We used VASP with evGW0@r2SCAN to calculate the minimum direct gaps of 7 crystals that contain aluminium, and the table summarizes what came out. Each structure was first relaxed with HSE06, and these calculations started from the result. The mean atomic mass is not a result of the calculations but follows directly from the formula.

| crystal | minimum direct gap (eV) | mean atomic mass (u) |
|---|---|---|
| Sc2AlN3 (C2/c) | 2.867 | 26.49 |
| La2ScAlO6 (C2/m) | 5.983 | 44.58 |
| AlGaAsP (Pmm2) | 2.349 | 50.65 |
| MgAl4As4Se (R3m) | 2.892 | 51.09 |
| GaAlAs2 (P3m1) | 1.840 | 61.64 |
| AlSb (zinc blende) | 2.606 | 74.37 |
| Al2CuAsTe2 (I-4m2) | 1.545 | 74.61 |

As a rule, though not in every case, the crystals with a larger minimum direct gap are those with a lower mean atomic mass. La2ScAlO6 and Sc2AlN3 run against this tendency. Although the minimum direct gap of La2ScAlO6 is larger, 5.983 eV as against 2.867 eV, its mean atomic mass (44.58 u) is higher than that of Sc2AlN3 (26.49 u).

At one end of the range sits La2ScAlO6, whose minimum direct gap is 5.983 eV, and at the other end sits Al2CuAsTe2, with 1.545 eV. Sc2AlN3 and MgAl4As4Se have nearly the same minimum direct gap (2.867 eV and 2.892 eV), yet their mean atomic mass differs clearly, 26.49 u against 51.09 u. For the 4 crystals that contain arsenic, the mean minimum direct gap comes to 2.156 eV, and for the rest it comes to 3.819 eV.